## Log entry: maximum zone-centre phonon frequency without LO shift and formation energy of crystals of space group P3m1

The table below lists maximum zone-centre phonon frequency without LO shift and formation energy for 16 crystals of space group P3m1, all calculated with PET-OMat-S in UPET.

| crystal | max. phonon at Γ, no LO shift (cm⁻¹) | formation energy (eV/atom) |
|---|---|---|
| SnC7 | 1194 | 0.910 |
| VGe2Pb | 270 | 0.240 |
| Co2AgRh | 284 | 0.190 |
| Cu2AuSn | 211 | 0.184 |
| B2AsN | 873 | 0.162 |
| Co4NiRh | 265 | 0.055 |
| MnFe2Co7 | 268 | 0.047 |
| Co7Pd2Sn3 | 251 | 0.024 |
| Ga2InSbAs2 | 233 | -0.168 |
| GaInN2 | 621 | -0.169 |
| ZnHgBiBr | 167 | -0.191 |
| ZnSiP2 | 499 | -0.197 |
| GaB3P2N2 | 955 | -0.291 |
| Zn2Cd4Se3S3 | 299 | -0.645 |
| TaVCN | 704 | -0.726 |
| Sr2PH | 736 | -0.807 |

In this table, formation energy and maximum zone-centre phonon frequency without LO shift don't show any clear relation. Among the crystals, 3 contain tin. Their mean formation energy is 0.373 eV/atom, against -0.192 eV/atom for the remaining ones. SnC7 comes out with the highest formation energy, 0.910 eV/atom. The lowest formation energy belongs to Sr2PH, at -0.807 eV/atom.